## Data on density of states near the Fermi level and work function for films with (001) faces

This table contains calculated density of states near the Fermi level and work function for 7 films with (001) faces. Method: LDA. Program: GPAW. Structures: relaxed with PBEsol prior to the calculations reported here.

```
crystal	crystal structure	film	DOS within 0.2 eV of the Fermi level (states/eV per atom)	work function (eV)
Y2Sc3As5(001)	–	14 Å, Y at the surface	0.14	4.227
HfTi4N5(001)	Immm	22.7 Å	0.43	3.390
TiCu2(001)	–	9 Å, Cu at the surface	0.72	4.785
Ti4Si3C(001)	–	10 Å, C at the surface	0.74	3.448
Nb3Au2(001)	I4/mmm	22.7 Å	0.78	5.113
Ta3Si2Ge4(001)	C2	6.7 Å	0.88	4.585
Ir(001)	fcc	15.3 Å	1.07	5.868
```

Of all entries, Ir(001) has the largest work function, 5.868 eV, and HfTi4N5(001) the smallest work function, 3.390 eV. The table shows a tendency for the work function to be larger in crystals whose density of states near the Fermi level is higher. An exception is HfTi4N5(001): its density of states near the Fermi level is higher than that of Y2Sc3As5(001) (0.43 states/eV per atom against 0.14 states/eV per atom), but its work function is smaller (3.390 eV against 4.227 eV). Averaged over the 3 crystals that contain titanium, the work function is 3.874 eV. Over the others it is 4.948 eV.